10 crystals of space group C2/m with their volume per atom, formation energy and density, calculated with PBEsol in the unnamed plane-wave code. A note on the mass column. No calculation is needed for it. It comes from the chemical formula alone.

| crystal | volume per atom (Å³) | mean atomic mass (u) | formation energy (eV/atom) | density (g/cm³) |
|---|---|---|---|---|
| HfW2SnTe8 | 28.624 | 140.5 | -0.1421 | 8.1 |
| GeSe4C | 26.390 | 66.8 | 0.3810 | 4.2 |
| HfW2SnSe8 | 23.373 | 108.1 | -0.5300 | 7.7 |
| Sr3Ir2S7 | 20.847 | 72.6 | -1.0529 | 5.8 |
| HfW2SnS8 | 20.831 | 76.8 | -0.7655 | 6.1 |
| Hf2Cu | 18.247 | 140.2 | -0.0801 | 12.8 |
| AgAu3 | 16.898 | 174.7 | -0.0371 | 17.2 |
| Sc4CoIr7 | 15.928 | 132.0 | -0.7001 | 13.8 |
| NiCu2Pt | 12.105 | 95.2 | -0.0899 | 13.1 |
| CoCu2 | 11.010 | 62.0 | 0.1249 | 9.4 |

Start with the extremes. AgAu3 has the highest density in the table, at 17.2 g/cm³. GeSe4C has the lowest, at 4.2 g/cm³. A rough rule holds in this set. A higher density tends to come with a smaller volume per atom. Treat it as a tendency only. Here is a case that breaks the rule. HfW2SnTe8 has a density of 8.1 g/cm³, Sr3Ir2S7 one of 5.8 g/cm³. So the density is higher for HfW2SnTe8. Its volume per atom is 28.624 Å³, though, and that is larger than 20.847 Å³ for Sr3Ir2S7. The higher density of HfW2SnTe8 comes from heavier atoms alone. Its mean atomic mass is 140.5 u, against 72.6 u for Sr3Ir2S7. This outweighs its larger volume per atom. We see the same kind of exception for AgAu3 and CoCu2. The density is higher for AgAu3 (17.2 g/cm³) than for CoCu2 (9.4 g/cm³). The volume per atom does not follow. It is larger for AgAu3 (16.898 Å³) than for CoCu2 (11.010 Å³). Compare AgAu3 and CoCu2. The atoms of AgAu3 take up more room, yet AgAu3 has the higher density. The mean atomic mass settles it: 174.7 u for AgAu3, 62.0 u for CoCu2.